Computed net spin moment per atom and density of states near the Fermi level in crystals of three elements

The table lists the net spin moment per atom and density of states near the Fermi level of 12 crystals of three elements, calculated with LAK in VASP 6.6.1. The calculations start from structures that had already been relaxed with r2SCAN.

```
crystal	net moment per atom (μB)	DOS within 0.2 eV of the Fermi level (states/eV per atom)
FeNiPt2 (P3m1)	1.087	0.96
AlCoCu (half-Heusler)	0.553	0.90
CoNiPt2 (P3m1)	0.890	0.84
V4CrN5 (I4/m)	0.359	0.59
MnRhAs (P-62m)	1.319	0.58
Co6NiAg (P-6m2)	1.478	0.48
Ti4CrN5 (I4/m)	0.240	0.42
Hf3V2N5 (Immm)	0.489	0.33
Zr4CrN5 (I4/m)	0.306	0.31
Hf4CrN5 (I4/m)	0.301	0.30
CaRhO3 (Cmcm)	0.200	0.27
NbVO4 (Cmmm)	0.334	0.24
```

On the whole, the density of states near the Fermi level and the net spin moment per atom rise together: where the density of states near the Fermi level is higher, the net spin moment per atom is mostly larger too. The trend does not hold everywhere. Compared with Co6NiAg, AlCoCu has a higher density of states near the Fermi level (0.90 states/eV per atom against 0.48 states/eV per atom), but its net spin moment per atom is smaller (0.553 μB against 1.478 μB). Grouping the table shows a mean net spin moment per atom of 1.152 μB among the 3 crystals that contain nickel and of 0.456 μB among the remainder.